# Table of band gaps for crystals that contain antimony

The table lists the band gaps of 8 crystals that contain antimony, calculated with SCAN in VASP. The crystal structures were relaxed beforehand with a different method, PBEsol. Unlike the other columns, the mean atomic mass is fixed by the formula alone.

| crystal | structure | band gap (eV) | mean atomic mass (u) |
|---|---|---|---|
| MoSb2 | Pnnm | 0.000 | 113 |
| Ga3InSb3P | Pm | 0.000 | 90 |
| Si5GeSb8 | Pm | 0.000 | 85 |
| GaInSbP | P3m1 | 0.173 | 84 |
| AlInSbP | Pmm2 | 0.495 | 74 |
| Li2Cd2SbN | R3m | 0.000 | 62 |
| Mg6Sb3As | R-3m | 0.455 | 59 |
| NbVSb2O10 | Pm | 1.277 | 39 |

Most crystals with a higher mean atomic mass show a smaller band gap. Compare GaInSbP and Li2Cd2SbN. The mean atomic mass is 84 u for GaInSbP and 62 u for Li2Cd2SbN, and the band gap is 0.173 eV for GaInSbP and 0.000 eV for Li2Cd2SbN. The crystal with the higher mean atomic mass thus has the larger band gap, against the tendency.

These calculations do not show whether all of these crystals can be made. Some exist only on paper.